The table below lists the volume per atom and formation energy of 17 crystals that contain tellurium, all calculated with SevenNet-0 in SevenNet.

<table>
<tr><th>crystal</th><th>structure</th><th>volume per atom (Å³)</th><th>formation energy (eV/atom)</th></tr>
<tr><td>KLaTe2</td><td>R-3m</td><td>39.75</td><td>−1.54</td></tr>
<tr><td>EuPbTe2</td><td>R-3m</td><td>35.66</td><td>−1.06</td></tr>
<tr><td>ZnCd6Hg3Te8Se2</td><td>C2</td><td>34.49</td><td>−0.42</td></tr>
<tr><td>LaTe</td><td>rock salt</td><td>34.16</td><td>−1.60</td></tr>
<tr><td>Cd2TeSe</td><td>Pmc2_1</td><td>33.06</td><td>−0.55</td></tr>
<tr><td>HgZnTe2</td><td>P3m1</td><td>33.00</td><td>−0.33</td></tr>
<tr><td>Li2SnTe3</td><td>Cc</td><td>32.70</td><td>−0.59</td></tr>
<tr><td>Pb3TeSe2</td><td>P2_1/m</td><td>31.87</td><td>−0.53</td></tr>
<tr><td>Sb4Te3Se3</td><td>C2/m</td><td>31.80</td><td>−0.21</td></tr>
<tr><td>Zn3HgTe4</td><td>R3m</td><td>31.17</td><td>−0.41</td></tr>
<tr><td>MnSn3Te4</td><td>Pm-3m</td><td>31.13</td><td>−0.17</td></tr>
<tr><td>Cu2GeTe3</td><td>Imm2</td><td>27.55</td><td>−0.13</td></tr>
<tr><td>MgTe</td><td>rock salt</td><td>26.68</td><td>−0.83</td></tr>
<tr><td>Zn3CdTe2S2</td><td>Cmm2</td><td>26.19</td><td>−0.57</td></tr>
<tr><td>Ti4TeS3</td><td>P-6m2</td><td>16.34</td><td>−1.22</td></tr>
<tr><td>SrLaAgTeO6</td><td>F-43m</td><td>14.52</td><td>−1.82</td></tr>
<tr><td>Li2TeO4</td><td>Cmcm</td><td>12.35</td><td>−1.46</td></tr>
</table>

The volume per atom ranges from 12.35 Å³ for Li2TeO4 up to 39.75 Å³ for KLaTe2. Plotting the volume per atom against the formation energy for this set gives no clear pattern.